Lattice parameter c, lattice parameter b and band gap of crystals of space group P2_1 that contain silicon

The table below lists the lattice parameter c, lattice parameter b and band gap of 12 crystals of space group P2_1 that contain silicon, calculated with LDA in VASP.

```
crystal    c (Å)   b (Å)  band gap (eV)
SiGeO4      6.89  4.9200           4.16
SiGeN2O     5.36  4.9607           3.97
Mg2SiGeN4   6.50  5.0367           3.65
Zn2SiGeN4   6.27  5.0649           2.89
TiSiN2O     5.63  4.9911           2.48
SiGe        5.79  6.7631           0.72
NiRuSi2     4.54  4.5797           0.00
Co2SiGe     4.46  4.4520           0.00
Pt2SiGe     5.92  4.6129           0.00
Pd2SiGe     5.12  4.6725           0.00
Ni2SiGe     4.57  4.4908           0.00
SiSn        6.31  6.9279           0.00
```

In terms of lattice parameter c, SiGeO4 comes out on top with 6.89 Å, and Co2SiGe at the bottom with 4.46 Å. On the whole, lattice parameter c increases along with lattice parameter b: where the lattice parameter b is larger, the lattice parameter c is usually larger too.

A counterexample is given by SiGe and SiGeO4. Although SiGe has the larger lattice parameter b (6.7631 Å against 4.9200 Å), a smaller lattice parameter c is obtained for it (5.79 Å against 6.89 Å). A further exception is found for SiGeN2O and Pt2SiGe: SiGeN2O has the larger lattice parameter b of the two (4.9607 Å against 4.6129 Å), yet its lattice parameter c is smaller (5.36 Å against 5.92 Å). Calculations of this kind do not show whether all of these crystals can actually be made, and some of them exist only on paper.